Each of the 12 crystals that contain silver in the table was calculated with PBEsol in Quantum ESPRESSO 7.5, and the rows give the resulting volume per atom, minimum optical phonon frequency, band gap and density.

```
crystal	structure	volume per atom (Å³)	min. optical phonon at Γ (cm⁻¹)	band gap (eV)	density (g/cm³)
Ni2AgSi	Heusler	12.140	177	0.0	8.66
AgRu	R-3m	14.841	109	0.0	11.69
GaAg3	Cu3Au type	16.398	92	0.0	9.96
AlCuAg	P3m1	14.500	84	0.0	7.57
AgAs	NiAs type	19.467	84	0.0	7.80
KAgO2	Cmcm	18.727	83	1.1	3.97
InCd2Ag	F-43m	20.615	66	0.0	9.01
RbAgBr2	P-3m1	29.813	55	2.1	4.92
BaAg2S2	P-3m1	22.928	54	0.8	6.04
Cs2TiAg2S4	P4_2/mcm	26.553	29	1.4	4.57
TlAgI2	I4/mcm	31.886	19	1.2	7.37
NaAgO	P4/nmm	14.485	-169	0.0	5.61
```

The minimum optical phonon frequency spans from -169 cm⁻¹ for NaAgO to 177 cm⁻¹ for Ni2AgSi. In most pairs of crystals, the one with the higher density also has the higher minimum optical phonon frequency. The density of TlAgI2 is higher than that of KAgO2, 7.37 g/cm³ compared with 3.97 g/cm³, and still its minimum optical phonon frequency is lower: 19 cm⁻¹ for TlAgI2, 83 cm⁻¹ for KAgO2.

With PBEsol, calculated band gaps tend to come out smaller than the measured values. In the phonon table, negative frequencies stand for imaginary ones. An imaginary frequency means that the structure is not stable in this form.